# The density of states near the Fermi level, outward shift of the neighbours, maximum shift of a host atom and defect formation energy of point defects in crystals that contain silver

In the table, 18 point defects in crystals that contain silver appear with their density of states near the Fermi level, outward shift of the neighbours, maximum shift of a host atom and defect formation energy. Each value was calculated with r2SCAN in VASP 6.6.1.

| crystal | crystal structure | defect | DOS within 0.4 eV of the Fermi level (states/eV per atom) | mean outward shift of neighbours (Å) | max. shift of a host atom (Å) | defect formation energy (eV) |
|---|---|---|---|---|---|---|
| MgCdAg2 | Heusler | Cd-on-Mg antisite, cell of 32 atoms | 0.267 | 0.02 | 0.0 | 0.4 |
| Li2AgSn | Heusler | Li-on-Sn antisite, cell of 32 atoms | 0.309 | 0.01 | 0.0 | 0.5 |
| Li2InAg | F-43m | Ag-on-Li antisite (next to 4 Ag and 4 Li), cell of 32 atoms | 0.318 | -0.01 | 0.0 | 0.5 |
| SrAg2Si2 | I4/mmm | Sr vacancy, cell of 24 atoms | 0.349 | -0.03 | 0.0 | 4.0 |
| Ta2Al5Ag | P4/mmm | Al vacancy (next to 8 Al and 4 Ta), cell of 31 atoms | 0.664 | -0.01 | 0.1 | 3.1 |
| Cu3Ag | Cu3Au type | Ag-on-Cu antisite, cell of 32 atoms | 0.291 | 0.05 | 0.1 | 0.4 |
| Ag3Ir3W4Mo2 | Pm | Ag-on-Ir antisite (next to 2 Ag, 2 Ir, 4 Mo and 4 W), cell of 24 atoms | 0.615 | 0.03 | 0.1 | 2.0 |
| Ag5Pb2O6 | P-31m | Ag vacancy (3-fold site), cell of 25 atoms | 0.072 | 0.08 | 0.1 | 0.5 |
| InAg3 | P-3m1 | In vacancy, cell of 35 atoms | 0.299 | -0.06 | 0.1 | 0.2 |
| SrAg2Ge2 | I4/mmm | Ag-on-Sr antisite, cell of 25 atoms | 0.344 | -0.01 | 0.1 | 3.7 |
| CdAg | CsCl type | Cd vacancy, cell of 31 atoms | 0.277 | -0.12 | 0.1 | 0.9 |
| Al3CuAg | P3m1 | Al vacancy (12-fold site), cell of 29 atoms | 0.261 | -0.04 | 0.1 | 0.1 |
| LiAlAg2 | Heusler | Ag vacancy, cell of 31 atoms | 0.276 | -0.08 | 0.2 | 0.9 |
| Li3Ag | Fm-3m | Ag vacancy, cell of 31 atoms | 0.342 | -0.04 | 0.2 | 0.3 |
| AgO | P4_2/mmc | O vacancy, cell of 31 atoms | 0.398 | -0.22 | 0.2 | 0.6 |
| LiInAg2 | Heusler | In vacancy, cell of 31 atoms | 0.277 | -0.23 | 0.2 | 1.5 |
| AlAgRhRu | F-43m | Ru vacancy, cell of 31 atoms | 0.950 | -0.10 | 0.3 | -0.6 |
| SrAg4SbAs | R3m | Ag-on-As antisite, cell of 28 atoms | 0.213 | 0.11 | 0.5 | 1.4 |

Sorting the crystals by density of states near the Fermi level left their defect formation energy values in no recognisable order. The defect formation energy was highest for the Sr vacancy in SrAg2Si2 and lowest for the Ru vacancy in AlAgRhRu, with values of 4.0 eV and -0.6 eV.

The defect energies were computed for neutral defects, with atoms exchanged with the pure elements.